Crystals of space group F-43m and their formation energy, volume per atom and density of states near the Fermi level

For 14 crystals of space group F-43m, the formation energy, volume per atom and density of states near the Fermi level given below were obtained from r2SCAN calculations carried out in VASP.

| crystal | formation energy (eV/atom) | volume per atom (Å³) | DOS within 0.2 eV of the Fermi level (states/eV per atom) |
|---|---|---|---|
| CsRbAgAuCl6 | -1.25 | 26.8 | 0.23 |
| NaSrNbBiO6 | -2.29 | 14.3 | 0.17 |
| Zn2AlPd | -0.35 | 14.2 | 0.19 |
| InAuPdSb | 0.10 | 20.4 | 0.70 |
| CsKAgAuCl6 | -1.23 | 26.6 | 0.23 |
| TaNbCo4 | -0.03 | 12.4 | 1.46 |
| SrCaHfNbO6 | -3.33 | 13.3 | 0.23 |
| Ca2LiGe | -0.18 | 23.8 | 0.61 |
| InCuAgAu | -0.02 | 17.0 | 0.25 |
| AuHg2Bi | 0.21 | 24.1 | 0.52 |
| Ni2AuSn | 0.08 | 14.8 | 0.58 |
| LiMgAuSn | -0.43 | 18.1 | 0.14 |
| AlCuAgPd | -0.32 | 14.3 | 0.31 |
| TiAlPt4 | -0.40 | 16.5 | 0.70 |

- No clear relation between formation energy and volume per atom is apparent in this table.
- The 3 crystals that contain niobium have a mean volume per atom of 13.3 Å³, compared with 19.7 Å³ for the others.
- No crystal in the table exceeds the volume per atom of CsRbAgAuCl6 (26.8 Å³), and none falls below that of TaNbCo4 (12.4 Å³).

Calculations of this kind do not show whether all of these crystals can be made, and some of them exist only on paper.